Calculated maximum shift of a host atom, outward shift of the neighbours and defect formation energy of point defects in crystals that contain germanium

Using GPAW 26.7.0 at the PBEsol level, we obtained the maximum shift of a host atom, outward shift of the neighbours and defect formation energy of 6 point defects in crystals that contain germanium, as listed below.

\begin{tabular}{lrrrrr}
\hline
crystal & crystal structure & defect & max. shift of a host atom (Å) & mean outward shift of neighbours (Å) & defect formation energy (eV) \\
\hline
SiGe & Pmna & Si-on-Ge antisite, −3\% biaxial strain in the (001) plane, cell of 32 atoms & 0.04 & 0.0 & -0.1 \\
SiGe2Sn & I-42d & Ge-on-Sn antisite, −3\% biaxial strain in the (001) plane, cell of 32 atoms & 0.12 & -0.1 & -0.1 \\
SiGe5 & P3m1 & Ge-on-Si antisite, cell of 24 atoms & 0.04 & 0.0 & 0.1 \\
Si3GeSn2N8 & Pm & N vacancy (site 6 of 8), cell of 27 atoms & 0.19 & -0.1 & 1.3 \\
Be2SiGeAs4 & I-4 & Si vacancy, cell of 39 atoms & 0.24 & -0.2 & 3.5 \\
Ti4Si7Ge & C2 & Ge-on-Ti antisite (site 1 of 3), cell of 24 atoms & 0.17 & 0.1 & 4.3 \\
\hline
\end{tabular}

Crystals with a higher defect formation energy tend to have a larger maximum shift of a host atom as well. Exceptions do occur. The Ge-on-Si antisite in SiGe5 has a higher defect formation energy than the Ge-on-Sn antisite in SiGe2Sn (0.1 eV against -0.1 eV), yet its maximum shift of a host atom is smaller (0.04 Å against 0.12 Å). All defects considered are neutral. Their energies are given for atoms exchanged with the pure elements.